### Surface energy and mean nearest-neighbour distance of films that contain oxygen: Calculated Values

For 14 films that contain oxygen, the surface energy and mean nearest-neighbour distance were calculated with MACE-MPA-0+D3(BJ) using MACE, and the table gives the results.

| crystal | crystal structure | film | surface energy (J/m²) | mean nearest-neighbour distance (Å) |
|---|---|---|---|---|
| HfSiO4(110) | F-43m | 8.7 Å | 1.50 | 1.68 |
| Na2Be2O3(001) | P2_1/c | 7.4 Å | 1.07 | 1.78 |
| SiPbO4(100) | Pmn2_1 | 7.5 Å | 0.69 | 1.86 |
| SiGeO4(001) | P2_1/c | 7.1 Å | 2.03 | 1.71 |
| Y2O3(0001) | R-3c | 5.1 Å | 1.62 | 2.12 |
| MgZn3O4(010) | Cm | 4.9 Å | 1.38 | 1.92 |
| SrSnO3(100) | Pnma | 11.6 Å | 1.48 | 2.13 |
| YCrO3(100) | Pnma | 8.3 Å | 1.82 | 2.02 |
| TaNbO5(010) | P2_1/m | 9.6 Å | 0.91 | 1.90 |
| ZnCdO2(010) | Pmc2_1 | 18.0 Å | 1.01 | 2.03 |
| TiO2(110) | rutile | 12.9 Å | 0.70 | 1.87 |
| Al2O3(0001) | R-3c | 4.4 Å | 2.16 | 1.74 |
| Li2O(311) | antifluorite | 12.6 Å | 2.04 | 1.88 |
| BiSbO4(010) | Cmmm | 14.9 Å | 0.56 | 2.06 |

The highest surface energy in the table belongs to Al2O3(0001), at 2.16 J/m², and the lowest to BiSbO4(010), at 0.56 J/m². The surface energy does not follow the mean nearest-neighbour distance in any clear way here. For TiO2(110), the mean nearest-neighbour distance is 1.87 Å and the surface energy 0.70 J/m². For Li2O(311), these are 1.88 Å and 2.04 J/m², close in the first but not in the second.